Table of change in volume per atom and maximum gap near the Fermi level for point defects in crystals that contain oxygen

The table lists the change in volume per atom and maximum gap near the Fermi level of 12 point defects in crystals that contain oxygen, all calculated with r2SCAN in the unnamed plane-wave code.

| crystal | crystal structure | defect | change in volume (%) | max. gap near the Fermi level (eV) |
|---|---|---|---|---|
| MgO | wurtzite | 4.17% N | 0.415 | 2.01 |
| Ta2O5 | Cmmm | 5% Se | 1.749 | 1.93 |
| MgZn5O6 | P3m1 | S-doped, cell of 36 atoms | 2.972 | 1.43 |
| Y2O3 | P-3m1 | Se-doped, cell of 45 atoms | 3.624 | 4.03 |
| MgTi2O5 | Cmcm | S-doped, cell of 48 atoms | 2.418 | 2.44 |
| SnO2 | Pbcn | Si-doped, cell of 24 atoms | 7.191 | 0.73 |
| CaSeO4 | I4_1/a | N-doped, cell of 24 atoms | 0.998 | 1.89 |
| Li2PNO2 | Cmc2_1 | Si-doped, cell of 36 atoms | 1.611 | 5.64 |
| Mg2SiO4 | Cmc2_1 | Sb-doped, cell of 42 atoms | 5.241 | 2.39 |
| CaMoO4 | I4_1/a | W-doped, cell of 48 atoms | 0.048 | 3.84 |
| BaTiO3 | Pmm2 | 25% Nb, −1% biaxial strain in the (100) plane | 1.139 | 2.34 |
| Ba2ZrTiO6 | Pmm2 | In-doped, cell of 40 atoms | 1.797 | 3.15 |

The maximum gap near the Fermi level ranges from 0.73 eV for Si-doped SnO2 to 5.64 eV for Si-doped Li2PNO2. For these crystals, the change in volume per atom and the maximum gap near the Fermi level appear unrelated.